## Films that contain tellurium compared by density of states near the Fermi level and maximum atomic spin moment

For 12 films that contain tellurium, the density of states near the Fermi level and maximum atomic spin moment below were calculated with PBEsol in GPAW 26.7.0.

| crystal | crystal structure | film | DOS within 0.2 eV of the Fermi level (states/eV per atom) | max. spin moment of an atom (μB) |
|---|---|---|---|---|
| Mn3Cd2Te5(110) | – | 10 Å, Cd at the surface | 0.555 | 3.8 |
| CrGeTe2(001) | Pnnm | 6.1 Å | 0.496 | 3.5 |
| ZnCrTe2(11-20) | R-3m | 7.9 Å | 0.431 | 3.5 |
| Mn3Sn2Te5(110) | – | 10 Å, Sn at the surface | 0.597 | 3.7 |
| Tl2NiSnTe4(100) | I-42m | 4.2 Å | 0.878 | 0.9 |
| MnCdTe2(11-20) | P-3m1 | 6.2 Å | 0.430 | 4.1 |
| NiSnTe2(001) | – | 13 Å, Ni at the surface | 0.801 | 0.5 |
| Fe2TeSe(11-20) | P-6m2 | 7.8 Å | 1.135 | 1.6 |
| CrPtTe4(10-10) | P-3m1 | 13.7 Å | 0.492 | 2.7 |
| Mn3P2Te(100) | – | 8 Å, Te at the surface | 0.749 | 2.7 |
| CrAgTeSe(11-20) | R3m | 8.6 Å | 0.443 | 2.9 |
| MnTe(110) | rock salt | 3.9 Å | 0.486 | 4.1 |

Averaged over the 3 crystals that contain tin, the maximum atomic spin moment is 1.7 μB, against 3.2 μB for the others. As a tendency, the density of states near the Fermi level is lower where the maximum atomic spin moment is larger. Compare Mn3Cd2Te5(110) and CrAgTeSe(11-20): Mn3Cd2Te5(110) has the larger maximum atomic spin moment (3.8 μB, 2.9 μB), but the higher density of states near the Fermi level (0.555 states/eV per atom, 0.443 states/eV per atom).